We calculated the density of states near the Fermi level, degree of spin polarisation near the Fermi level and net spin moment per atom of 12 crystals that contain silver with r2SCAN+rVV10, using VASP. The results are shown in the table below. The atomic positions and cell shapes come from an earlier relaxation with PBEsol. We should keep in mind that the mean atomic mass is not a calculated result. It is simply read off from the formula.

```
crystal	structure	DOS within 0.2 eV of the Fermi level (states/eV per atom)	degree of spin polarisation (%)	net moment per atom (μB)	mean atomic mass (u)
MnAgPtGe	F-43m	0.3	2.1	1.085	107.63
MnAgPtSn	F-43m	0.3	9.2	1.066	119.15
MnAgPtPb	F-43m	0.3	15.3	1.121	141.27
CoCu5AgPt	Pmm2	0.3	23.0	0.221	84.95
MnAlAgPt	F-43m	0.4	17.3	1.039	96.22
MnGaAgPt	F-43m	0.4	15.1	1.042	106.90
CoAgPdSn	Pm	0.5	26.6	0.439	97.98
CoAg	WC type	0.5	48.0	0.926	83.40
Ti3Ag5	P4/mmm	0.5	5.9	0.333	85.37
CoCu2Ag	Pmm2	0.9	65.4	0.419	73.47
Co5Ni4Ag	P3m1	0.9	70.2	1.201	63.73
EuAgSb	P6_3/mmc	1.2	98.6	2.335	127.20
```

- The degree of spin polarisation near the Fermi level spans a range from 2.1 % for MnAgPtGe up to 98.6 % for EuAgSb. These are the lowest and highest values in the table.
- The density of states near the Fermi level and the degree of spin polarisation near the Fermi level tend to go together here. In most cases, a crystal whose density of states near the Fermi level is higher also has a degree of spin polarisation near the Fermi level that is higher, although there can be exceptions.
- We can see an exception when we compare Ti3Ag5 with CoCu5AgPt. Ti3Ag5 has the higher density of states near the Fermi level (0.5 states/eV per atom against 0.3 states/eV per atom), and yet its degree of spin polarisation near the Fermi level of 5.9 % is lower than the 23.0 % of CoCu5AgPt.
- We can split the table into two groups. The 6 crystals that contain platinum have an average degree of spin polarisation near the Fermi level of 13.7 %, and the other crystals average 52.5 %.